Reading a table of crystals of four elements: volume per atom, density and formation energy

Here 11 crystals of four elements are set out with their volume per atom, density and formation energy. None of these figures is measured: each was computed with SevenNet-l3i5 in SevenNet.

```
crystal      structure  volume per atom (Å³)  density (g/cm³)  formation energy (eV/atom)
Ba2LaNbS6         C2/m                 27.61            4.202                      -1.700
Sr2NiCuSb2       P-6m2                 25.84            5.794                      -0.686
BaCeO2F2           R3m                 16.97            5.666                      -3.512
Sr2SnPbO6       P4/mmm                 14.87            6.668                      -1.883
Ba2SrSn3O9       P-3m1                 14.42            6.618                      -2.179
KScHf2O6          Amm2                 14.00            6.370                      -3.127
VWSi3Ge           P4mm                 13.57            7.988                      -0.282
Ti3Co3Si2Ge        P-6                 13.24            6.261                      -0.768
Sr2TaAlO6       P4/mmm                 12.39            6.420                      -3.021
LaGa2BiO6       P4/mmm                 11.93            8.123                      -1.970
ZrHfTi2O8         Pmm2                 10.28            6.640                      -3.049
```

- The volume per atom and the density broadly move in opposite directions: the crystals with a larger volume per atom are, for the most part, those with a lower density.
- Compare Sr2SnPbO6 with Ti3Co3Si2Ge: Sr2SnPbO6 has the larger volume per atom, 14.87 Å³ as against 13.24 Å³, and yet its density (6.668 g/cm³) is higher than that of Ti3Co3Si2Ge (6.261 g/cm³).
- The atoms of Sr2SnPbO6 are heavier on average than those of Ti3Co3Si2Ge, at 59.71 u against 49.91 u. Since density is the mean atomic mass divided by the volume per atom, that is the whole reason Sr2SnPbO6 is the denser, even though its volume per atom is larger.
- Looking down the density column, the values run from 4.202 g/cm³ for Ba2LaNbS6 up to 8.123 g/cm³ for LaGa2BiO6.